## Computed mean nearest-neighbour distances of selected crystals that contain tellurium

Below are the mean nearest-neighbour distances of 13 crystals that contain tellurium. They were calculated, not measured. The method was PBEsol, and the program was Quantum ESPRESSO 7.5. The column of mean atomic mass was not calculated. It is derived from each formula.

| crystal | structure | mean nearest-neighbour distance (Å) | mean atomic mass (u) |
|---|---|---|---|
| MoTe2O9 | Cmmm | 1.9038 | 41.26 |
| Zn2TeSe | R3m | 2.4868 | 84.33 |
| Ga2Te3 | Imm2 | 2.6012 | 104.45 |
| Sr2CdTeS6 | I4/m | 2.6166 | 60.76 |
| SbAsTe2Se | C2 | 2.6202 | 106.17 |
| Cd3TeSe2 | P6_3mc | 2.6655 | 103.80 |
| MgPdTe4 | P2_1/c | 2.7411 | 106.85 |
| ZnHg4Te5 | R3m | 2.7668 | 150.57 |
| Tl2Te5 | I4/m | 2.9253 | 149.54 |
| Pb2TeSe | Pmc2_1 | 3.0244 | 155.24 |
| SnPb4TeSe4 | R3m | 3.0356 | 139.10 |
| GeSnTe2 | P4/mmm | 3.0498 | 111.63 |
| TlSbTe2 | R-3m | 3.1327 | 145.34 |

- TlSbTe2 has the largest mean nearest-neighbour distance of the table, 3.1327 Å. MoTe2O9 has the smallest, 1.9038 Å.
- Crystals with a higher mean atomic mass mostly have a larger mean nearest-neighbour distance as well.
- Compare ZnHg4Te5 with GeSnTe2. ZnHg4Te5 has the higher mean atomic mass of the two, 150.57 u against 111.63 u. Its mean nearest-neighbour distance is still smaller, 2.7668 Å against 3.0498 Å. This pair is an exception.

These calculations do not show whether every crystal here can be made. Some of them exist only on paper.